The table lists the defect formation energy and gap between filled and empty levels of 8 point defects in crystals that contain selenium, calculated with r2SCAN in the unnamed plane-wave code.

```json
[
  {"crystal": "BaLiAgGeSe4", "crystal structure": "I-4", "defect": "Li interstitial, cell of 33 atoms", "defect formation energy (eV)": -0.11, "gap between filled and empty levels (eV)": 0.00},
  {"crystal": "Sn3Pb3Se5S", "crystal structure": "P3m1", "defect": "Sn-on-Se antisite (site 2 of 5), cell of 36 atoms", "defect formation energy (eV)": 2.43, "gap between filled and empty levels (eV)": 0.00},
  {"crystal": "LiAsSe2", "crystal structure": "C2/m", "defect": "Li interstitial, cell of 33 atoms", "defect formation energy (eV)": -1.26, "gap between filled and empty levels (eV)": 0.00},
  {"crystal": "SnPb3Se4", "crystal structure": "Pm-3m", "defect": "Sn-on-Se antisite (next to 4 Pb and 2 Sn), cell of 32 atoms", "defect formation energy (eV)": 2.55, "gap between filled and empty levels (eV)": 0.00},
  {"crystal": "CdCu2GeSe4", "crystal structure": "I-42m", "defect": "Ge-on-Cu antisite, cell of 32 atoms", "defect formation energy (eV)": 2.32, "gap between filled and empty levels (eV)": 0.00},
  {"crystal": "Mg2SnPbSe4", "crystal structure": "Pmm2", "defect": "Se vacancy (site 3 of 4), cell of 31 atoms", "defect formation energy (eV)": 2.63, "gap between filled and empty levels (eV)": 0.33},
  {"crystal": "W4SeS7", "crystal structure": "–", "defect": "S vacancy (site 3 of 3), sheet, cell of 35 atoms", "defect formation energy (eV)": 3.25, "gap between filled and empty levels (eV)": 1.37},
  {"crystal": "Zn5Se2S3", "crystal structure": "R3m", "defect": "S vacancy (site 2 of 3), cell of 29 atoms", "defect formation energy (eV)": 4.18, "gap between filled and empty levels (eV)": 1.85}
]
```

In most pairs of crystals, the one with the larger gap between filled and empty levels also has the higher defect formation energy. The mean defect formation energy is 3.29 eV for the 3 crystals that contain sulfur and 1.23 eV for all others. The Li interstitial in LiAsSe2 shows the lowest defect formation energy, -1.26 eV, and the S vacancy in Zn5Se2S3 the highest, 4.18 eV.

We treat the defects as neutral and take the pure elements as the source and sink of exchanged atoms.